The table below lists the density, formation energy and mean nearest-neighbour distance of 16 crystals that contain cobalt. All values were calculated with MACE-MPA-0 in MACE 0.3.16.

\begin{tabular}{lrrrr}
\hline
crystal & structure & density (g/cm³) & formation energy (eV/atom) & mean nearest-neighbour distance (Å) \\
\hline
Ta3Co2WMo3 & R3 & 13.479 & 0.09 & 2.669 \\
Co3Pt2Mo5 & P4/mmm & 12.454 & -0.08 & 2.637 \\
CoRu & R-3m & 10.555 & 0.20 & 2.591 \\
Fe4Co3Pt & P4/mmm & 10.055 & -0.06 & 2.497 \\
CoAg & R-3m & 9.458 & 0.44 & 2.720 \\
CoCu & Cmmm & 8.786 & 0.19 & 2.443 \\
FeCoNi2 & Pmma & 8.597 & -0.06 & 2.504 \\
Co3NiSiGe & Pm & 8.352 & -0.33 & 2.335 \\
MnCdCoSi & P4mm & 7.704 & -0.16 & 2.496 \\
Ti4Co7Ge6 & Im-3m & 7.669 & -0.51 & 2.469 \\
AlCo3 & Immm & 7.380 & -0.19 & 2.445 \\
MnCoB2 & Pmn2\_1 & 7.287 & -0.43 & 1.952 \\
Co2GeP & P-6m2 & 7.225 & -0.31 & 2.315 \\
BeCo2Si & Heusler & 6.719 & -0.60 & 2.317 \\
CoNiSi2 & Pmn2\_1 & 6.109 & -0.54 & 2.275 \\
Al4CoNi3 & R3 & 5.831 & -0.59 & 2.408 \\
\hline
\end{tabular}

As a rule, crystals with a larger mean nearest-neighbour distance are seen to have a higher density as well, although there are exceptions. The trend does not hold everywhere. Compared with MnCoB2, Al4CoNi3 has a larger mean nearest-neighbour distance (2.408 Å against 1.952 Å), but its density is lower (5.831 g/cm³ against 7.287 g/cm³).